Crystals of space group R-3c that contain selenium: calculated lattice parameter a and density

The following values of lattice parameter a and density for 10 crystals of space group R-3c that contain selenium are calculated, not measured. The calculations used PET-MAD-S 1.6 as implemented in UPET 0.3.1. The mean atomic mass column is derived from the formula, not from the calculations.

| crystal | mean atomic mass (u) | a (Å) | density (g/cm³) |
|---|---|---|---|
| SeO3 | 31.74 | 4.6311 | 5.58 |
| ScBSe3 | 58.54 | 6.3036 | 4.32 |
| Al2Se3 | 58.18 | 6.4048 | 4.70 |
| AlGaSe3 | 66.72 | 6.5076 | 4.99 |
| LiNbSe3 | 67.35 | 6.8055 | 4.95 |
| In2Se3 | 93.31 | 6.9227 | 6.01 |
| TeSe3 | 91.13 | 7.0046 | 6.05 |
| YAlSe3 | 70.56 | 7.0373 | 5.12 |
| AlBiSe3 | 94.58 | 7.1040 | 6.61 |
| LaAlSe3 | 80.56 | 7.1186 | 5.61 |

The highest density here belongs to AlBiSe3 (6.61 g/cm³), and the lowest to ScBSe3 (4.32 g/cm³). Where the mean atomic mass is higher, the density is usually higher too, although the relation is not strict. Compare LiNbSe3 and SeO3: the mean atomic mass is higher for LiNbSe3 (67.35 u as opposed to 31.74 u), yet the density of LiNbSe3 is lower, at 4.95 g/cm³ against 5.58 g/cm³. The lower density of LiNbSe3 compared with SeO3, despite its heavier atoms, comes from its larger volume per atom, 22.59 Å³ against 9.44 Å³. As density is mean atomic mass over volume per atom, this accounts for the difference.